For 14 crystals with the cubic perovskite structure, the bulk modulus and elastic constant C11 given below were obtained from PBEsol calculations performed with VASP.

| crystal | bulk modulus (GPa) | C11 (GPa) |
|---|---|---|
| RbPbBr3 | 22 | 52.4 |
| CsMnF3 | 70 | 109.3 |
| KCaF3 | 53 | 121.2 |
| NaZnF3 | 83 | 148.0 |
| LiMgF3 | 78 | 167.9 |
| KBiO3 | 95 | 245.3 |
| BaFeO3 | 155 | 254.6 |
| ScInO3 | 139 | 260.6 |
| BaSnO3 | 151 | 283.8 |
| SrSnO3 | 157 | 306.8 |
| MgSnO3 | 167 | 321.2 |
| LaGaO3 | 194 | 335.9 |
| LaCuO3 | 193 | 341.6 |
| TaAgO3 | 223 | 457.4 |

In general, a higher bulk modulus is accompanied by a higher elastic constant C11. One departure from the trend involves CsMnF3 and KCaF3: CsMnF3 has the higher bulk modulus of the two (70 GPa versus 53 GPa) but the lower elastic constant C11 (109.3 GPa versus 121.2 GPa). Averaged over the 9 crystals that contain oxygen, the bulk modulus is 164 GPa, and over the others 61 GPa.